**Crystals that contain lead, with computed band gap, density and volume per atom**

For 6 crystals that contain lead, the band gap, density and volume per atom were calculated with r2SCAN+rVV10, using VASP, and the results are collected in the following table. It should be kept in mind that the mean atomic mass depends only on the formula and is not a computed result.

```
crystal           band gap (eV)  density (g/cm³)  mean atomic mass (u)  volume per atom (Å³)
Mg3PbO4 (Pm)                1.8            5.202                  43.0                  13.7
PbF2 (fluorite)             4.9            7.965                  81.7                  17.0
PbS2 (Pnnm)                 0.7            5.452                  90.4                  27.5
PbS (Cmcm)                  1.4            7.670                 119.6                  25.9
PbS (rock salt)             0.6            7.559                 119.6                  26.3
PbSe (rock salt)            0.6            8.182                 143.1                  29.0
```

If the crystals that contain sulfur are taken separately, 3 in number, their mean band gap is found to be 0.9 eV, compared with 2.4 eV for the remainder. The band gap and the volume per atom are seen to move in opposite directions in most cases, so that crystals with a larger band gap tend to show a smaller volume per atom. If PbF2 is compared with Mg3PbO4, the tendency is seen to be reversed. The band gap of PbF2 (4.9 eV) is larger than that of Mg3PbO4 (1.8 eV), whereas its volume per atom (17.0 Å³) is larger than that of Mg3PbO4 (13.7 Å³).